## Data set of maximum shift of a host atom and defect formation energy for nitrogen interstitials in crystals that contain nitrogen

Here you will find calculated values of the maximum shift of a host atom and defect formation energy for 10 nitrogen interstitials in crystals that contain nitrogen. The calculations were done with MACE-MPA-0 in MACE 0.3.16.

| crystal | crystal structure | defect | max. shift of a host atom (Å) | defect formation energy (eV) |
|---|---|---|---|---|
| Si3Ge3N8 | R3 | N interstitial, cell of 29 atoms | 0.935 | 3.154 |
| Y3Al2InN6 | P31m | N interstitial, cell of 37 atoms | 0.887 | 0.895 |
| ScAlIn2N4 | C2/m | N interstitial, cell of 33 atoms | 0.712 | 1.924 |
| Sn3N4 | Fd-3m | N interstitial, cell of 29 atoms | 0.686 | 2.853 |
| GaN | wurtzite | N interstitial, cell of 37 atoms | 0.650 | 3.648 |
| NbVN2 | Pmm2 | N interstitial, cell of 33 atoms | 0.649 | 1.669 |
| ScN | rock salt | N interstitial, cell of 33 atoms | 0.598 | 7.845 |
| CrMo3N4 | P-3m1 | N interstitial, cell of 33 atoms | 0.423 | 2.718 |
| ZrHfCN | R3m | N interstitial, cell of 29 atoms | 0.231 | 2.133 |
| Ta2NbN3 | P-62c | N interstitial, cell of 37 atoms | 0.179 | 0.156 |

The largest maximum shift of a host atom in the table belongs to the N interstitial in Si3Ge3N8, at 0.935 Å. The smallest belongs to the N interstitial in Ta2NbN3, at 0.179 Å. In this table, the defect formation energy and the maximum shift of a host atom show no clear relation to each other. All defects are treated as neutral. Their energies refer to atoms exchanged with the pure elements.